## Table of volumes per atom for crystals of two elements

PBE-EpsX calculations in VASP supplied the volumes per atom of the 8 crystals of two elements in the following table. The mean atomic mass is fixed by the composition and is not an outcome of the calculations.

| crystal | structure | mean atomic mass (u) | volume per atom (Å³) |
|---|---|---|---|
| PbTe | rock salt | 167.4 | 35.28 |
| SrTe | CsCl type | 107.6 | 34.16 |
| PbSe | rock salt | 143.1 | 29.92 |
| GaAs | zinc blende | 72.3 | 23.69 |
| ZnSe | zinc blende | 72.2 | 23.43 |
| GaP | zinc blende | 50.3 | 20.72 |
| BAs | zinc blende | 42.9 | 13.80 |
| BN | zinc blende | 12.4 | 5.84 |

On the whole, the volume per atom is larger where the mean atomic mass is higher. PbSe and SrTe do not fit the pattern. With 143.1 u, PbSe has a higher mean atomic mass than SrTe with 107.6 u, yet the volume per atom of PbSe (29.92 Å³) is smaller than that of SrTe (34.16 Å³).

A mean volume per atom of 17.50 Å³ is found for the 5 crystals that have the zinc-blende structure, and of 33.12 Å³ for the rest. The volume per atom ranges from 5.84 Å³ for BN to 35.28 Å³ for PbTe.